# Crystals of space group I-4m2 that contain selenium compared by band gap, density and mean nearest-neighbour distance

The table lists the band gap, density and mean nearest-neighbour distance of 10 crystals of space group I-4m2 that contain selenium, calculated with LDA in GPAW.

```
crystal,band gap (eV),density (g/cm³),mean nearest-neighbour distance (Å)
Zn2BeSe3,1.993,5.28,2.32
MgZn2Se3,1.613,4.78,2.44
Zn2CdSe3,0.863,5.73,2.44
Zn2CdTe2Se,0.792,5.99,2.55
ZnCd2Se3,0.582,5.83,2.51
GeBiSbSe4,0.000,6.67,2.77
GeSb2Se4,0.000,6.07,2.76
InGeSbSe4,0.000,6.19,2.74
SnPbTeSe,0.000,7.65,3.03
GeSb2Te2Se2,0.000,6.47,2.82
```

- The 5 crystals that contain zinc average 1.169 eV in band gap, the others 0.000 eV.
- Crystals with a larger mean nearest-neighbour distance mostly have a smaller band gap.
- Zn2CdTe2Se goes against this: its mean nearest-neighbour distance is larger than that of ZnCd2Se3 (2.55 Å against 2.51 Å), yet its band gap is larger (0.792 eV against 0.582 eV).

Not all of these crystals need be makeable: such calculations do not show this, and some exist only on paper.